**Table of maximum atomic spin moments for crystals that contain manganese**

We calculated the maximum atomic spin moments of 11 crystals that contain manganese with PBE+U, using VASP 6.6.1, and collected the results in the table below. We took structures that had already been relaxed with PBE. The mean atomic mass column is derived from the formula alone and is not part of the computed results.

| crystal | mean atomic mass (u) | max. spin moment of an atom (μB) |
|---|---|---|
| MnZnCo2F8 (Pm) | 32.51 | 4.71 |
| MnAl2FeF10 (C2/m) | 25.34 | 4.71 |
| Mn2ZnCoF8 (P2/m) | 32.18 | 4.71 |
| MnAlGaFeF10 (Cm) | 28.39 | 4.71 |
| MnGa2FeF10 (C2/m) | 31.44 | 4.70 |
| Mn3Fe2O5 (R-3m) | 35.65 | 4.60 |
| MnZn4S5 (P3m1) | 47.68 | 4.54 |
| MnAl2Te4 (I-42m) | 88.47 | 4.50 |
| BaMnBiSb (I4/mmm) | 130.75 | 4.39 |
| BaMnSb2 (I4/mmm) | 108.95 | 4.37 |
| SrScMnFeO6 (R3) | 33.94 | 4.27 |

If we take only the 5 crystals that contain fluorine, the mean maximum atomic spin moment is 4.71 μB. For the rest it is 4.45 μB. As a rule of thumb for this table, the higher the mean atomic mass, the smaller the maximum atomic spin moment, although the trend is not strict. One exception is MnAl2Te4 compared with SrScMnFeO6: MnAl2Te4 has the higher mean atomic mass of the two (88.47 u against 33.94 u), yet its maximum atomic spin moment is larger (4.50 μB against 4.27 μB).